Data set on crystals of space group P-6m2, with density of states near the Fermi level and formation energy

This entry records density of states near the Fermi level and formation energy of 16 crystals of space group P-6m2. The values were calculated with PBE, using GPAW 26.7.0. Unlike the other columns, the mean atomic mass followed directly from the formula.

```
crystal,DOS within 0.2 eV of the Fermi level (states/eV per atom),mean atomic mass (u),formation energy (eV/atom)
ZrNbN2,0.39,53.0,-1.406
Zr4AlGaC2,0.34,60.7,-0.764
HfTaNb2C4,0.31,74.2,-0.540
LaGePb,0.62,139.6,-0.427
Pt4Si3Ge3,0.36,108.2,-0.405
Ni2Pd2SiGe,0.56,71.8,-0.395
Pt4Si3Sn3,0.33,122.1,-0.374
TaNb4C5,0.82,61.3,-0.221
Pt4Si3Pb3,0.46,148.6,-0.205
Co4GeP,0.90,56.6,-0.166
Co4PtGe,1.20,83.9,0.037
Co2PI,0.81,68.9,0.058
YNb3C3,0.75,57.7,0.089
Na6SeC,0.23,28.6,0.119
InCu4Bi,0.33,96.3,0.222
Ge2PbC,0.14,91.1,0.649
```

The density of states near the Fermi level ranged from 0.14 states/eV per atom for Ge2PbC to 1.20 states/eV per atom for Co4PtGe. Sorting by density of states near the Fermi level gave no clear order in mean atomic mass. The 3 crystals that contain cobalt had a mean density of states near the Fermi level of 0.97 states/eV per atom, the others one of 0.43 states/eV per atom.